Calculated electron affinity and ionisation energy for films that contain tantalum

The table lists the electron affinity and ionisation energy of 13 films that contain tantalum. All values were calculated with r2SCAN in VASP 6.6.1. The structures used here come from an earlier relaxation with PBEsol.

```
crystal         crystal structure    film  electron affinity (eV)  ionisation energy (eV)
TaNbW2O8(010)                Cmm2   3.5 Å                   5.001                   5.107
TaReTe2S2(110)               Imm2   5.1 Å                   4.865                   4.884
Ta2FeO6(100)             P4_2/mnm   4.8 Å                   4.810                   5.224
Ta2O5(010)                   Cmmm  19.5 Å                   4.530                   5.864
TaGe2Sb(11-20)                R3m   3.7 Å                   4.391                   4.985
TaNO(001)                    C2/m  12.8 Å                   4.295                   6.262
TaSiC2(11-20)                 R3m   6.4 Å                   4.054                   4.362
TaNbO5(010)                P2_1/m   7.7 Å                   3.958                   6.774
TaNbP2(010)                    Pc  14.1 Å                   3.898                   4.008
Ta2VN3(10-11)               P-62m   4.8 Å                   3.861                   3.936
TaWN2(11-20)                 P3m1   6.1 Å                   3.796                   3.836
TaAgO3(11-20)                R-3c   8.2 Å                   3.795                   5.951
LuTaO4(010)                  P2/c  10.8 Å                   3.469                   8.033
```

The electron affinity is largest for TaNbW2O8(010) and smallest for LuTaO4(010). The values are 5.001 eV and 3.469 eV. The electron affinity does not follow the ionisation energy in any clear way in these data.